# Table of band gap, lattice parameter a and density for crystals of space group Fm-3m that contain chlorine

This table collects the band gap, lattice parameter a and density of 6 crystals of space group Fm-3m that contain chlorine. The values come from LDA calculations carried out in CP2K 2026.2. Unlike the other columns, the mean atomic mass requires no calculation, only the formula.

| crystal | band gap (eV) | a (Å) | mean atomic mass (u) | density (g/cm³) |
|---|---|---|---|---|
| K2SnCl6 | 1.921 | 9.6584 | 45.5 | 3.020 |
| Rb2LaAgCl6 | 2.927 | 10.6258 | 63.0 | 3.490 |
| Cs2YAgCl6 | 3.592 | 10.3909 | 67.5 | 3.998 |
| Cs2LaAgCl6 | 3.344 | 10.6687 | 72.5 | 3.967 |
| Cs2SnCl6 | 2.223 | 10.0242 | 66.4 | 3.938 |
| K2LaAgCl6 | 2.713 | 10.6054 | 53.8 | 2.994 |

A higher mean atomic mass generally goes with a larger band gap. Compare Cs2LaAgCl6 and Cs2YAgCl6. The mean atomic mass is higher for Cs2LaAgCl6 (72.5 u) than for Cs2YAgCl6 (67.5 u), while the band gap is smaller for Cs2LaAgCl6 (3.344 eV) than for Cs2YAgCl6 (3.592 eV). In the series K2LaAgCl6 2.713 eV, Rb2LaAgCl6 2.927 eV, Cs2LaAgCl6 3.344 eV, only one element changes, moving down its group, and the band gap increases each time.